### Computed volume per atom and density across crystals of space group P6/mmm

We report the volume per atom and density of 9 crystals of space group P6/mmm. The values were obtained from PBE calculations in the unnamed plane-wave code. The mean atomic mass follows from the formula alone and does not come from the calculations.

```
crystal    mean atomic mass (u)  volume per atom (Å³)  density (g/cm³)
Hf3S5                     86.97                 21.56             6.70
V                         50.94                 14.18             5.97
Zn2BeTeS2                 55.25                 17.62             5.21
Ge4N                      60.91                 20.14             5.02
LaH                       69.96                 28.86             4.03
BSb2As3                   79.85                 36.97             3.59
Mg2As                     41.18                 20.93             3.27
CdO5                      32.07                 20.86             2.55
ScAl2N3                   23.49                 16.56             2.35
```

In most cases, the crystals with the higher mean atomic mass also have the larger volume per atom. A departure from this pattern appears for V and CdO5. The mean atomic mass is higher for V (50.94 u) than for CdO5 (32.07 u), yet the volume per atom is smaller for V (14.18 Å³) than for CdO5 (20.86 Å³).